This table gives the density of states near the Fermi level and formation energy for 14 crystals of space group Cm. The values come from calculations with PBEsol, done in GPAW 26.7.0.

```
crystal,DOS within 0.2 eV of the Fermi level (states/eV per atom),formation energy (eV/atom)
Co2RhIr,1.4,0.052
PtTeS,0.5,-0.273
TaW3CN3,0.5,-0.166
In2Ag2Sb,0.4,0.070
In2Ag2Si,0.4,0.165
SnGeSiC,0.3,0.367
ZnAl,0.3,0.024
Nb2MoSi5Ge,0.3,-0.524
TaWMoSi6,0.3,-0.511
Si3Sn2Pb3,0.3,0.332
TaNb3As2N2,0.2,-0.705
AlIn2Sb2N,0.1,-0.050
Si5GeC4,0.1,0.026
Si4Ge4SnC,0.1,0.200
```

The formation energy is highest for SnGeSiC, with 0.367 eV/atom. It is lowest for TaNb3As2N2, with -0.705 eV/atom. Knowing the formation energy of a crystal here says little about its density of states near the Fermi level. The formation energy averages -0.461 eV/atom over the 3 crystals that contain tantalum. Over the rest it averages 0.035 eV/atom.